### Worked example: degree of spin polarisation near the Fermi level, maximum atomic spin moment, mean nearest-neighbour distance and formation energy of crystals that contain tin

For this exercise we calculated the degree of spin polarisation near the Fermi level, maximum atomic spin moment, mean nearest-neighbour distance and formation energy of 8 crystals that contain tin with AM05, using VASP, and collected the results in the table.

```
crystal            degree of spin polarisation (%)  max. spin moment of an atom (μB)  mean nearest-neighbour distance (Å)  formation energy (eV/atom)
MnInNiSn (F-43m)                                12                               3.5                                 2.82                      0.3435
MnAlNiSn (F-43m)                                65                               3.2                                 2.69                      0.1408
Zr3Mn3Sn2 (P-6m2)                               15                               3.1                                 2.94                     −0.0043
Fe2CoSn (F-43m)                                 19                               2.7                                 2.55                     −0.0149
Ta3Mn3Sn2 (P-6m2)                               16                               1.8                                 2.69                      0.1192
Ti3Mn3Sn2 (P-6m2)                                8                               1.7                                 2.65                     −0.0948
FeCo2Sn3 (Cmmm)                                 62                               1.4                                 2.59                     −0.1159
VGeSnC (P3m1)                                   13                               1.1                                 2.12                      0.7188
```

The mean nearest-neighbour distance ranges from 2.12 Å for VGeSnC to 2.94 Å for Zr3Mn3Sn2. In most cases, the crystal with the larger mean nearest-neighbour distance also has the larger maximum atomic spin moment. A counterexample is found in Ti3Mn3Sn2 and Fe2CoSn: 2.65 Å against 2.55 Å in mean nearest-neighbour distance, so Ti3Mn3Sn2 has the larger mean nearest-neighbour distance, but 1.7 μB against 2.7 μB in maximum atomic spin moment, so its maximum atomic spin moment is smaller.

Whether all of these crystals can be made is not something these calculations can show, and some of them exist only on paper.